This table brings together the density, elastic constant C12 and elastic constant C44 of 8 crystals that contain calcium. The numbers come from calculations with MACE-MPA-0 in MACE.

| crystal | structure | density (g/cm³) | C12 (GPa) | C44 (GPa) |
|---|---|---|---|---|
| CaLa2CdAg4 | P4/mmm | 6.965 | 35.1 | 12 |
| Ca3PN | Pm-3m | 2.575 | 36.8 | 48 |
| CaAl2 | cubic Laves | 2.458 | 30.1 | 42 |
| CaHfMoO6 | P312 | 5.477 | 114.5 | 34 |
| Ca2AlAuO4 | P4/mmm | 5.857 | 169.0 | 26 |
| CaMg4Ta | P-6m2 | 3.667 | 26.9 | 4 |
| CaZn5O6 | P3m1 | 4.820 | 91.6 | 3 |
| CaLi6Cl8 | Fm-3m | 2.079 | 21.8 | 22 |

At the top of the range, the density of CaLa2CdAg4 is highest, at 6.965 g/cm³. At the bottom sits CaLi6Cl8, with 2.079 g/cm³. Crystals with a higher density mostly have a higher elastic constant C12 as well, though the trend is not strict. An exception to this trend shows up with CaLa2CdAg4 and CaHfMoO6. Although CaLa2CdAg4 has the higher density of the two (6.965 g/cm³ against 5.477 g/cm³), its elastic constant C12 is lower, at 35.1 GPa against 114.5 GPa. Of all the crystals, 3 contain oxygen. Their mean density is 5.385 g/cm³, against 3.549 g/cm³ for the remaining ones.

Calculations like these don't tell us whether all of these crystals can actually be made, and some of them exist only on paper.